This table records the Young's modulus and linear thermal expansion coefficient at 300 K obtained for 10 crystals that contain selenium. All values were calculated with r2SCAN in VASP.

| crystal | structure | Young's modulus (GPa) | linear thermal expansion at 300 K (×10⁻⁶/K) |
|---|---|---|---|
| InCuSe2 | I-42d | 61.7 | 8 |
| MgSe | R3m | 47.9 | 6 |
| Cd2TeSe | I-42d | 40.0 | 5 |
| MgSe | zinc blende | 48.3 | 6 |
| ZrSe | WC type | 194.6 | 8 |
| GaInCu2Se4 | I-4 | 71.1 | 9 |
| Mg2TeSe | I-42d | 42.2 | 6 |
| Cu3AsSe4 | P-43m | 63.0 | 10 |
| Mg5Se4S | Immm | 118.5 | 17 |
| HfSe | WC type | 210.3 | 8 |

Mg5Se4S had the largest linear thermal expansion coefficient at 300 K in the table (17 ×10⁻⁶/K), and Cd2TeSe had the smallest linear thermal expansion coefficient at 300 K (5 ×10⁻⁶/K). A higher Young's modulus generally went together with a larger linear thermal expansion coefficient at 300 K. ZrSe and Cu3AsSe4 did not follow this tendency. ZrSe had the higher Young's modulus of the two (194.6 GPa against 63.0 GPa), but its linear thermal expansion coefficient at 300 K of 8 ×10⁻⁶/K was smaller than the 10 ×10⁻⁶/K of Cu3AsSe4.